## Crystals of space group P4_2/mnm: lattice parameter a and reflectance at 589 nm

Below are 7 crystals of space group P4_2/mnm with their lattice parameter a and reflectance at 589 nm. The values come from r2SCAN calculations in VASP 6.6.1.

| crystal | a (Å) | reflectance at 589 nm (%) |
|---|---|---|
| Ta2PdO6 | 4.8112 | 22.0 |
| BeS | 5.9127 | 15.7 |
| In3Fe | 6.8254 | 51.1 |
| LiO | 4.7004 | 5.6 |
| BeO | 4.6120 | 6.3 |
| In3Os | 7.0399 | 44.8 |
| Ta2ZnO6 | 4.7459 | 16.6 |

The reflectance at 589 nm ranges from 5.6 % for LiO to 51.1 % for In3Fe. There is a general tendency for the lattice parameter a to increase with the reflectance at 589 nm. Compare Ta2PdO6 with BeS: the reflectance at 589 nm is 22.0 % and 15.7 % respectively, so Ta2PdO6 has the higher reflectance at 589 nm, yet its lattice parameter a is smaller (4.8112 Å against 5.9127 Å). The mean reflectance at 589 nm is 12.6 % over the 4 crystals that contain oxygen and 37.2 % over the remainder.